For 7 crystals that contain aluminium, the effective electron mass, minimum direct gap and effective hole mass below were calculated with PBE+D3 in SIESTA 5.4.2. All calculations use structures relaxed earlier with PBEsol. The mean atomic mass is not a calculated result but follows from the formula.

```
crystal            electron mass (mₑ)  mean atomic mass (u)  minimum direct gap (eV)  hole mass (mₑ)
AlGa4Sb5 (R3m)                   0.02                  91.5                     0.31            0.05
GaAlSb2 (P3m1)                   0.05                  85.1                     0.43            0.11
Al2In3As5 (Imm2)                 0.05                  77.3                     0.56            0.34
AlInCdO4 (R3m)                   0.22                  45.5                     1.14            2.69
Al2Ga2InP5 (Imm2)                0.35                  46.3                     1.44            0.29
AlInO3 (R3c)                     0.28                  38.0                     2.52            3.01
AlGa3O6 (R3)                     0.27                  33.2                     3.48            1.52
```

Crystals with a larger effective electron mass mostly have a larger minimum direct gap. One exception: Al2Ga2InP5 has a larger effective electron mass than AlGa3O6 (0.35 mₑ against 0.27 mₑ), while its minimum direct gap is smaller (1.44 eV against 3.48 eV). Averaged over the 3 crystals that contain oxygen, the effective electron mass is 0.26 mₑ. The remaining crystals average 0.12 mₑ.